Below are calculated density, formation energy and mean nearest-neighbour distance for 11 crystals that contain lithium. The calculations used PET-OMAD-S and ran in UPET. The mean atomic mass is not a calculated result. It follows directly from each formula.

```
crystal   structure  density (g/cm³)  formation energy (eV/atom)  mean atomic mass (u)  mean nearest-neighbour distance (Å)
LiMgN          Pnma             2.41                      -0.715                  15.1                                2.101
NaLi3Cl4      Pm-3m             2.15                      -1.831                  23.2                                2.618
Li2HfV         Pmmm             6.05                       0.426                  60.8                                2.633
Li4Br3Cl      Pm-3m             3.31                      -1.703                  37.9                                2.669
Li3SbTe4      I-42m             4.34                      -0.474                  81.6                                2.708
Li2PbSbN     P4/mmm             6.66                      -0.012                  71.4                                2.391
Na3LiH4       Pm-3m             1.33                      -0.226                  10.0                                2.320
LiAgPtSn      F-43m            10.89                      -0.430                 107.2                                2.769
CaLiSn     P6_3/mmc             3.60                      -0.459                  55.2                                3.086
LiZnSb       P6_3mc             5.44                      -0.376                  64.7                                2.704
LiNb           Pmma             4.90                       0.517                  49.9                                2.629
```

At the top for mean nearest-neighbour distance stands CaLiSn, with 3.086 Å. At the bottom stands LiMgN, with 2.101 Å. In most cases, the crystal with the higher mean atomic mass also has the larger mean nearest-neighbour distance. The tendency does not hold for Li2PbSbN and Li4Br3Cl. With 71.4 u against 37.9 u, Li2PbSbN has the higher mean atomic mass, but with 2.391 Å against 2.669 Å, its mean nearest-neighbour distance is smaller. Li3SbTe4 and CaLiSn also go against the trend. Li3SbTe4 has the higher mean atomic mass, 81.6 u against 55.2 u. Yet its mean nearest-neighbour distance is smaller, at 2.708 Å against 3.086 Å.